In this table you will find 9 crystals that contain silicon. I computed their mean nearest-neighbour distance and shear modulus with PBE, running the unnamed code.

```
crystal	mean nearest-neighbour distance (Å)	shear modulus (GPa)
Si2SnO6 (C2)	1.6680	24.39
WSi3C4 (P3m1)	1.9125	146.39
PtSi (zinc blende)	2.3508	3.13
SiGe4SnN8 (P1)	1.8296	89.52
Si3Ge2C (P3m1)	2.1649	55.56
SiSn (Pmma)	2.5419	33.53
ZrHfSi2O8 (C222)	1.8443	66.50
Si10SnC (Cm)	2.2402	56.89
W2MoSi6 (C2/m)	2.6063	186.59
```

Here shear modulus and mean nearest-neighbour distance do not follow each other in any obvious way. If we sort the table by shear modulus, PtSi comes at one end with 3.13 GPa and W2MoSi6 at the other with 186.59 GPa.